The table below holds work function, surface energy and density of states near the Fermi level for 11 films that contain ruthenium. All values were calculated with PBEsol using the unnamed code.

| crystal | crystal structure | film | work function (eV) | surface energy (J/m²) | DOS within 0.2 eV of the Fermi level (states/eV per atom) |
|---|---|---|---|---|---|
| Al2Ru(10-10) | CdI2 type | 4.9 Å | 4.460 | 1.7 | 0.63 |
| Zn3Ru(100) | I4/mmm | 9.3 Å | 4.567 | 1.9 | 0.69 |
| YRu2P2(100) | I4/mmm | 6.0 Å | 4.248 | 2.2 | 0.58 |
| ThRu2B2(001) | Fddd | 5.0 Å | 3.319 | 2.4 | 0.37 |
| VRu(110) | CsCl type | 8.4 Å | 4.752 | 2.6 | 1.07 |
| ZrRuP(001) | Pnma | 14.6 Å | 3.497 | 2.6 | 0.76 |
| CoRu3Mo3(11-20) | R3m | 5.4 Å | 4.371 | 2.8 | 1.24 |
| CoRu(001) | Cmcm | 5.9 Å | 5.179 | 3.0 | 1.24 |
| TaNb3Ru4(010) | Cmmm | 11.9 Å | 4.474 | 3.2 | 0.87 |
| Ti4AlRu5(101) | P4/mmm | 8.9 Å | 3.709 | 3.2 | 0.46 |
| Ta5RuW4(110) | P4/mmm | 6.8 Å | 4.859 | 3.2 | 1.00 |

Where the density of states near the Fermi level is higher, the work function is mostly larger too. Exception: CoRu3Mo3(11-20) has the higher density of states near the Fermi level (1.24 states/eV per atom vs 0.69 states/eV per atom for Zn3Ru(100)), but its work function is smaller (4.371 eV vs 4.567 eV). Of all entries, CoRu(001) has the largest work function and ThRu2B2(001) the smallest (5.179 eV and 3.319 eV).